The table below lists the band gap and surface energy of 12 films with (010) faces, calculated with r2SCAN+rVV10 in the unnamed plane-wave code.

| crystal | crystal structure | film | band gap (eV) | surface energy (J/m²) |
|---|---|---|---|---|
| NbAlO4(010) | Pbcn | 5.6 Å | 4.345 | 1.1 |
| TaVO5(010) | P2_1/m | 5.6 Å | 2.439 | 0.7 |
| AlGaIn3P5(010) | Cm | 4.0 Å | 2.193 | 0.8 |
| MgZnO2(010) | Pmc2_1 | 11.2 Å | 2.155 | 1.6 |
| Nb2O5(010) | Pmmn | 19.3 Å | 1.605 | 1.0 |
| HgP4(010) | P2_1/c | 15.6 Å | 0.703 | 0.9 |
| CoP2(010) | P2_1/c | 5.5 Å | 0.469 | 1.9 |
| RuTeSe(010) | Pmn2_1 | 18.5 Å | 0.162 | 1.3 |
| Cu4Pd(010) | I4/m | 5.5 Å | 0.000 | 2.0 |
| Al6CoNi3Ru2(010) | Cmmm | 18.7 Å | 0.000 | 2.3 |
| VCoCu(010) | Imm2 | 10.5 Å | 0.000 | 3.4 |
| NiPtSiGe(010) | P2_1/m | 7.1 Å | 0.000 | 1.8 |

On average, the band gap is 2.636 eV for the 4 crystals that contain oxygen. For the remaining crystals it is 0.441 eV. In most cases, the crystals whose band gap is larger are those whose surface energy is lower. One exception is NbAlO4(010), whose band gap of 4.345 eV is larger than the 2.193 eV of AlGaIn3P5(010), whilst its surface energy, 1.1 J/m², is higher than 0.8 J/m².